# Crystals with the fcc structure: lattice parameter a, elastic constant C12, Debye temperature and Poisson's ratio

For 7 crystals with the fcc structure, we calculated the lattice parameter a, elastic constant C12, Debye temperature and Poisson's ratio with MEAM as implemented in LAMMPS.

```
crystal   a (Å)  C12 (GPa)  elastic Debye temperature (K)  Poisson's ratio
Ir       3.8400     257.39                            432             0.25
Mg       4.5273      29.14                            377             0.29
Co       3.5366     152.33                            472             0.30
Al       4.0446      62.05                            432             0.34
Cu       3.6133     125.25                            352             0.34
Pd       3.8891     176.77                            279             0.38
Pt       3.9174     254.56                            239             0.39
```

Of all crystals listed, Co has the highest Debye temperature (472 K), while Pt has the lowest Debye temperature (239 K). Crystals with a higher Poisson's ratio tend to have a lower Debye temperature. A departure from this pattern appears for Co and Ir. The Poisson's ratio is higher for Co (0.30) than for Ir (0.25), yet the Debye temperature is higher for Co (472 K) than for Ir (432 K).